We report ionisation energy and minimum direct gap of 12 films with (10-10) faces, all computed with LAK using VASP 6.6.1. Before these calculations, each structure was relaxed with PBEsol.

| crystal | crystal structure | film | ionisation energy (eV) | minimum direct gap (eV) |
|---|---|---|---|---|
| MgO(10-10) | wurtzite | 11.4 Å | 5.74 | 3.527 |
| Na3Bi(10-10) | P6_3/mmc | 4.7 Å | 2.77 | 0.221 |
| Sc2GaN3(10-10) | P-3m1 | 10.8 Å | 4.47 | 1.509 |
| ZnSe(10-10) | wurtzite | 13.8 Å | 5.97 | 2.515 |
| AlP(10-10) | wurtzite | 6.7 Å | 6.14 | 2.861 |
| AlN(10-10) | wurtzite | 10.8 Å | 5.88 | 3.256 |
| Al6SbAs3P2(10-10) | P31m | 18.1 Å | 5.60 | 2.080 |
| InAs(10-10) | wurtzite | 14.9 Å | 5.13 | 0.991 |
| Li2ZrF6(10-10) | P-31m | 8.6 Å | 9.37 | 7.581 |
| MgTe(10-10) | P6_3mc | 11.8 Å | 5.89 | 2.642 |
| GaN(10-10) | wurtzite | 11.0 Å | 5.92 | 2.144 |
| AlSb(10-10) | wurtzite | 15.0 Å | 4.97 | 1.505 |

- Crystals with a larger minimum direct gap mostly have a higher ionisation energy as well.
- Compared with ZnSe(10-10), MgO(10-10) has a larger minimum direct gap, 3.527 eV against 2.515 eV, but a lower ionisation energy, 5.74 eV against 5.97 eV.
- Sc2GaN3(10-10) likewise departs from the trend relative to InAs(10-10), combining a larger minimum direct gap (1.509 eV vs. 0.991 eV) with a lower ionisation energy (4.47 eV vs. 5.13 eV).
- Among these crystals, Li2ZrF6(10-10) shows the highest ionisation energy and Na3Bi(10-10) the lowest, with 9.37 eV and 2.77 eV.